This table covers 12 sheets that contain indium. Its columns hold the band gap and mean nearest-neighbour distance, which we obtain from PBEsol calculations in GPAW.

```
crystal           band gap (eV)  mean nearest-neighbour distance (Å)
InSb                        0.0                                2.954
InSb3S6                     0.8                                2.616
InSb3Te3Se3                 0.5                                2.827
InSb2Se4Br                  1.2                                2.688
Al5Ga4In3Te2Se10            1.7                                2.495
ScInGeTe4                   0.0                                2.823
In2Sb2Te3Se3                0.0                                2.825
GaIn3Te3Se                  0.9                                2.678
InBiTe2S                    0.5                                2.854
AlIn5Te3Se3                 1.4                                2.648
Ga2InSb3Te3Se6              0.2                                2.759
Ga2In6Se3S5                 1.9                                2.472
```

Where the band gap is larger, the mean nearest-neighbour distance tends to be smaller. InBiTe2S and ScInGeTe4 break the tendency. The band gap is larger for InBiTe2S (0.5 eV, against 0.0 eV), while the mean nearest-neighbour distance is larger for InBiTe2S (2.854 Å, against 2.823 Å). InSb has the largest mean nearest-neighbour distance in the table, 2.954 Å, and Ga2In6Se3S5 has the smallest mean nearest-neighbour distance, 2.472 Å.